**Worked example with crystals of space group P4/mmm: density, volume per atom and formation energy**

Below you will find 11 crystals of space group P4/mmm. Their density, volume per atom and formation energy were calculated with PBEsol, and VASP 6.6.1 was the program used. Only the mean atomic mass is not calculated here. It is simply derived from the formula of each crystal.

```
crystal     mean atomic mass (u)  density (g/cm³)  volume per atom (Å³)  formation energy (eV/atom)
Mn6ZnAgCN                  52.89            7.952                  11.0                     -0.0941
Cs2CuBiI6                 129.97            5.245                  41.1                     -0.9366
Fe2Co5Ni                   58.13            9.142                  10.6                      0.0330
Zr2AuAsO6                  55.03            6.961                  13.1                     -1.7838
Ba3Fe2SO5                  57.79            5.975                  16.1                     -2.0081
Ca3FeCu2O6                 33.26            4.767                  11.6                     -1.9443
Hg2Pd                     169.20           12.906                  21.8                     -0.1761
BaSrHf2O6                  67.79            8.020                  14.0                     -3.4824
Fe2PdPt                   103.30           12.933                  13.3                     -0.1270
AgRu                      104.47           11.611                  14.9                      0.6636
Ce2AlBiO6                  61.22            7.527                  13.5                     -2.2816
```

- Among these crystals, Cs2CuBiI6 has the largest volume per atom (41.1 Å³). The smallest value, 10.6 Å³, is found for Fe2Co5Ni.
- One trend stands out: when the mean atomic mass is higher, the volume per atom is in most cases larger too.
- Not every pair follows it. Compare Fe2PdPt and Ba3Fe2SO5: the mean atomic mass of Fe2PdPt is 103.30 u, that of Ba3Fe2SO5 is 57.79 u, but for the volume per atom we find 13.3 Å³ for Fe2PdPt and 16.1 Å³ for Ba3Fe2SO5, so the volume per atom of Fe2PdPt is smaller.
- Another counterexample comes from Fe2Co5Ni and Zr2AuAsO6. If you look at the mean atomic mass, Fe2Co5Ni has the higher value (58.13 u against 55.03 u). Now look at the volume per atom. Here Fe2Co5Ni has 10.6 Å³ and Zr2AuAsO6 has 13.1 Å³, so the volume per atom of Fe2Co5Ni is smaller than that of Zr2AuAsO6.